For 9 point defects in crystals that contain magnesium, the table lists the substitution energy and maximum atomic spin moment as computed with r2SCAN+D3(BJ). I ran all calculations in the unnamed plane-wave code.

```
crystal    crystal structure                      defect  substitution energy (eV)  max. spin moment of an atom (μB)
Mg4CdO5                 I4/m  Cu-doped, cell of 40 atoms                     0.793                             0.657
MgZnCdO3                P3m1   N-doped, cell of 36 atoms                     5.046                             0.563
MgRhF6                   R-3  Sb-doped, cell of 32 atoms                    −4.726                             0.422
MgAl2O4                 Cmcm   P-doped, cell of 70 atoms                    10.097                             0.407
MgTa2O6               Pmn2_1   P-doped, cell of 36 atoms                     7.237                             0.365
MgInAg2F7               Imma  Hg-doped, cell of 44 atoms                     5.143                             0.338
MgSe               rock salt  Bi-doped, cell of 54 atoms                     4.313                             0.312
Mg3Zn5O8                  Cm  Ag-doped, cell of 32 atoms                     4.287                             0.297
Mg3Nb6O11              P-3m1  Zr-doped, cell of 40 atoms                    −0.664                             0.094
```

The maximum atomic spin moment ranges from 0.094 μB for Zr-doped Mg3Nb6O11 to 0.657 μB for Cu-doped Mg4CdO5. I find no clear relation between the substitution energy and the maximum atomic spin moment in this set.

The energies I report are for neutral defects, where the exchanged atoms come from or go to the pure elements.